The density and band gap of crystals that contain aluminium

In the table below are the density and band gap of 9 crystals that contain aluminium. These values were not taken from elsewhere but calculated by us with r2SCAN in VASP. No calculation stands behind the mean atomic mass, which we obtained from the formula of each crystal.

```
crystal        structure  density (g/cm³)  mean atomic mass (u)  band gap (eV)
YAl3F12            Im-3m              3.0                    25           8.02
Al4SbAsP2             Pm              3.3                    46           0.86
Al5In3P8            P3m1              3.4                    45           1.55
Al5InAs5P             Pm              3.9                    55           1.51
Na2AlGaTe4            Pc              4.0                    82           2.21
Al2GaInSb4         P-42m              4.9                    91           0.60
AlIn2Sb2P           P3m1              4.9                    89           0.00
AlCo2SiGe           P3m1              6.5                    49           0.00
TiNbAl2Co2Pt2       Pmmm             10.4                    88           0.00
```

Looking across the table, the band gap and the density mostly move in opposite directions, so that a larger band gap usually comes with a lower density. This tendency does not hold everywhere. Na2AlGaTe4 has a larger band gap than Al4SbAsP2 (2.21 eV against 0.86 eV), yet its density of 4.0 g/cm³ is higher than the 3.3 g/cm³ of Al4SbAsP2.